### Calculated elastic constant C33 and Poisson's ratio for crystals that contain nitrogen

For 9 crystals that contain nitrogen, the elastic constant C33 and Poisson's ratio were calculated with AM05 using SIESTA 5.4.2, and the results are collected in the table below.

```
crystal             C33 (GPa)  Poisson's ratio
WN2 (P6_3/mmc)           1011             0.24
MoN2 (P6_3/mmc)           985             0.24
ScAlN2 (R-3m)             504             0.21
YAlN2 (R-3m)              412             0.27
MgZr2N3Cl (P4/mmm)        351             0.31
MgSnN2 (R3m)              215             0.30
YGaN2 (P-4m2)             165             0.39
KMgScN2 (P-4m2)            73             0.30
KLaBrN (R3m)               70             0.29
```

The elastic constant C33 and the Poisson's ratio broadly move in opposite directions: entries whose elastic constant C33 is higher mostly have a Poisson's ratio that is lower. An exception is MgZr2N3Cl compared with KLaBrN: although the elastic constant C33 of MgZr2N3Cl is higher (351 GPa against 70 GPa), its Poisson's ratio is higher (0.31 against 0.29). At 0.39, the Poisson's ratio of YGaN2 exceeds that of every other entry, and at 0.21, the Poisson's ratio of ScAlN2 is below all the rest.